### Crystals of space group P2_1/m that contain silicon: computed formation energy and density of states near the Fermi level

Using VASP at the PBEsol level, we obtain the formation energy and density of states near the Fermi level of 16 crystals of space group P2_1/m that contain silicon, listed in the table. The mean atomic mass does not come from the calculations. It follows from the formula.

\begin{tabular}{lrrr}
\hline
crystal & formation energy (eV/atom) & mean atomic mass (u) & DOS within 0.2 eV of the Fermi level (states/eV per atom) \\
\hline
Si3C & 0.63 & 24 & 0.17 \\
TiPdSi2 & -0.56 & 53 & 0.34 \\
ZrTiSiGe & -0.84 & 60 & 0.36 \\
ZrNbSi2 & -0.82 & 60 & 0.47 \\
TiIrSi2 & -0.69 & 74 & 0.53 \\
Ru2SiGe & -0.43 & 76 & 0.69 \\
ZrTaSi2 & -0.74 & 82 & 0.44 \\
HfNiSiGe & -0.46 & 84 & 0.47 \\
CoPtSiGe & -0.59 & 89 & 0.21 \\
PdIrSi2 & -0.72 & 89 & 0.24 \\
PdPtSiGe & -0.60 & 101 & 0.28 \\
HfTaSi2 & -0.68 & 104 & 0.41 \\
PtIrSi2 & -0.79 & 111 & 0.13 \\
VPt2Si & -0.49 & 117 & 0.73 \\
Ir2SiGe & -0.54 & 121 & 0.51 \\
PdPt2Si & -0.40 & 131 & 0.45 \\
\hline
\end{tabular}

Comparing the density of states near the Fermi level with the formation energy, we see no consistent pattern. The 3 crystals that contain zirconium have a mean formation energy of -0.80 eV/atom, and the others have one of -0.49 eV/atom.